### Density of states near the Fermi level, distance to the site's neighbours, change in volume per atom and substitution energy of point defects in crystals that contain carbon

For 13 point defects in crystals that contain carbon, density of states near the Fermi level, distance to the site's neighbours, change in volume per atom and substitution energy were calculated with r2SCAN, using VASP 6.6.1. The table gives the results.

```
crystal,crystal structure,defect,DOS within 0.4 eV of the Fermi level (states/eV per atom),mean distance to neighbours (Å),change in volume (%),substitution energy (eV)
Si3C,P3m1,"As-doped, cell of 32 atoms",0.1,2.38,5.26,0.2
Hf3TiC4,Pm-3m,"Si-doped, cell of 32 atoms",0.1,2.45,3.00,3.1
ZrC,rock salt,"Ta-doped, cell of 32 atoms",0.1,2.29,-1.12,0.3
Si3Ge2Sn2C3,P3m1,"P-doped, cell of 30 atoms",0.2,1.86,-2.71,1.2
TiC,rock salt,"W-doped, cell of 32 atoms",0.2,2.15,-0.07,1.2
Hf6C5,C2/m,"B-doped, cell of 33 atoms",0.2,2.33,0.74,1.4
Zr2HfCN2,P-3m1,"Si-doped, cell of 24 atoms",0.3,2.46,4.16,3.9
TiMoC2,R-3m,"Nb-doped, cell of 28 atoms",0.3,2.19,0.75,-1.3
Ti6CN5,C2/m,"P-doped, cell of 24 atoms",0.4,2.30,4.93,4.1
TiTa2MoC2,P3m1,"Nb-doped, cell of 24 atoms",0.4,2.17,0.57,0.1
MoSiC,I4mm,"As-doped, cell of 27 atoms",0.5,2.63,3.21,-1.9
HfTiC,Cmmm,"Zr-doped, cell of 24 atoms",0.6,2.26,1.86,0.4
Cr2AlC,P6_3/mmc,"Cd-doped, cell of 32 atoms",0.8,2.78,1.60,1.4
```

Sorting by distance to the site's neighbours brings out a trend. A larger distance to the site's neighbours generally means a larger change in volume per atom. The tendency does not always hold. For Cd-doped Cr2AlC, the distance to the site's neighbours is larger than for P-doped Ti6CN5 (2.78 Å against 2.30 Å), and still its change in volume per atom is smaller (1.60 % against 4.93 %). Similar distance to the site's neighbours does not mean similar change in volume per atom. For B-doped Hf6C5 and P-doped Ti6CN5, the distance to the site's neighbours is 2.33 Å and 2.30 Å, the change in volume per atom 0.74 % and 4.93 %. 2.78 Å for Cd-doped Cr2AlC is the largest distance to the site's neighbours listed. The smallest is 1.86 Å, for P-doped Si3Ge2Sn2C3. For these energies, the defects carry no charge and atoms are exchanged with the pure elements.